This table holds calculated band gaps for 12 crystals of space group R-3m. The method was LDA, run in FLEUR. All structures had first been relaxed with HSE06+D3. Mean atomic mass depends only on the formula. It is not a result of the calculations.

```
crystal   band gap (eV)  mean atomic mass (u)
Sc2Te2S             0.0                  75.4
Bi2Te2Se            0.2                 150.4
P2Te2Se             0.2                  79.2
Bi2Te2S             0.2                 141.0
Bi2Te3              0.3                 160.2
PdPt3S8             0.5                  79.0
InS                 0.6                  73.4
GaSe                0.6                  74.3
La2Te2S             1.0                 113.0
GaS                 1.4                  50.9
P                   2.8                  31.0
MgCl2               5.3                  31.7
```

The band gap tends to fall as the mean atomic mass rises. It is mostly smaller where the mean atomic mass is higher. Bi2Te3 and Sc2Te2S break the tendency. With 160.2 u, the mean atomic mass of Bi2Te3 is higher than the 75.4 u of Sc2Te2S. Its band gap, 0.3 eV, is larger than the 0.0 eV of Sc2Te2S. MgCl2 has the largest band gap in the table, at 5.3 eV. Sc2Te2S has the smallest, at 0.0 eV. Split the table in two. The 6 crystals that contain tellurium average 0.3 eV in band gap. The others average 1.9 eV.